### Calculated formation energy, band gap and effective hole mass of crystals that contain scandium

The following table gives formation energy, band gap and effective hole mass for 10 crystals that contain scandium. The values were obtained with PBEsol, as implemented in VASP 6.6.1. Compared with measurement, PBEsol usually gives band gaps that are too small.

| crystal | structure | formation energy (eV/atom) | band gap (eV) | hole mass (mₑ) |
|---|---|---|---|---|
| LuSc5Ta2O14 | C2 | −3.39 | 3.4 | 1.775 |
| ScNbO4 | Pc | −3.19 | 2.7 | 3.485 |
| LaSc3B4O12 | R32 | −3.13 | 4.4 | 1.577 |
| ScAl2BiO6 | P4_2/mcm | −2.65 | 2.5 | 0.898 |
| BaSr2Sc2S6 | I4mm | −2.02 | 1.0 | 0.579 |
| Ba4Y2ScGaSe10 | Cm | −1.80 | 1.0 | 0.432 |
| Sc9AlIn2N12 | C2/m | −1.62 | 0.6 | 0.423 |
| Sc5InN6 | Cm | −1.60 | 1.0 | 0.422 |
| Sc2Ge2Te5 | P-3m1 | −0.67 | 0.6 | 0.704 |
| ScInBN3 | Cm | −0.67 | 1.7 | 1.093 |

- The largest effective hole mass belongs to ScNbO4 (3.485 mₑ). The smallest belongs to Sc5InN6 (0.422 mₑ).
- In general, the effective hole mass is larger where the band gap is larger.
- Sc5InN6 and Sc2Ge2Te5 run against this tendency. The band gap is 1.0 eV for Sc5InN6 and 0.6 eV for Sc2Ge2Te5, but the effective hole mass of Sc5InN6, 0.422 mₑ, is smaller than that of Sc2Ge2Te5, 0.704 mₑ.
- Crystals that contain oxygen, 4 in this table, reach a mean effective hole mass of 1.934 mₑ. The remaining crystals have a mean of 0.609 mₑ.